**Formation energy and lattice parameter a for crystals of space group P2/m that contain indium**

Calculated values (r2SCAN, the unnamed code) of the formation energy and lattice parameter a are listed for 11 crystals of space group P2/m that contain indium. The mean atomic mass is not a calculated result. It follows from the formula.

\begin{tabular}{lrrr}
\hline
crystal & formation energy (eV/atom) & mean atomic mass (u) & a (Å) \\
\hline
Sc4Ga3InN8 & -1.0750 & 38.5 & 5.486 \\
In4Ni7Au & -0.0636 & 88.9 & 5.287 \\
TaNb2In & 0.1914 & 120.4 & 5.608 \\
Sc4Al3InN8 & -1.4689 & 30.5 & 5.388 \\
Sc4Al2GaInN8 & -1.3368 & 33.1 & 5.396 \\
In4Cu7Au & 0.0176 & 91.8 & 5.427 \\
Sc5InN6 & -1.7985 & 35.3 & 5.543 \\
Sc4AlGa2InN8 & -1.2042 & 35.8 & 5.469 \\
InAg2Sn & 0.0743 & 112.3 & 4.904 \\
InAgPBr & -0.2784 & 83.4 & 6.993 \\
In2Ag9Bi & 0.0080 & 117.5 & 6.009 \\
\hline
\end{tabular}

The lattice parameter a is largest for InAgPBr (6.993 Å) and smallest for InAg2Sn (4.904 Å). Mean atomic mass and lattice parameter a appear unrelated in these data. The 3 crystals that contain silver have a mean lattice parameter a of 5.969 Å, the others one of 5.450 Å.